Here we collect the estimated Vickers hardness, volume per atom and band gap of 6 crystals of three elements. The values come from calculations with PBE+D3(BJ), run in SIESTA.

```
crystal   structure  estimated Vickers hardness (GPa)  volume per atom (Å³)  band gap (eV)
Al2SbAs        P3m1                               5.0                  26.2            0.4
Al4Sb3As      P-43m                               4.8                  27.8            0.9
Al2AsP          R3m                               6.5                  21.8            1.4
Ga4As3P       P-43m                               6.8                  22.6            0.7
Ga4AsP3       P-43m                               7.1                  21.2            1.3
Al4SbAs3      P-43m                               5.7                  24.6            0.8
```

The lowest estimated Vickers hardness belongs to Al4Sb3As (4.8 GPa). The highest belongs to Ga4AsP3 (7.1 GPa). Crystals with a larger volume per atom mostly have a lower estimated Vickers hardness. Ga4As3P and Al2AsP go against this trend. Ga4As3P has the larger volume per atom of the two, 22.6 Å³ against 21.8 Å³. Yet its estimated Vickers hardness is higher: 6.8 GPa against 6.5 GPa. Among these crystals, 3 contain phosphorus. Their mean estimated Vickers hardness is 6.8 GPa. For the rest it is 5.2 GPa.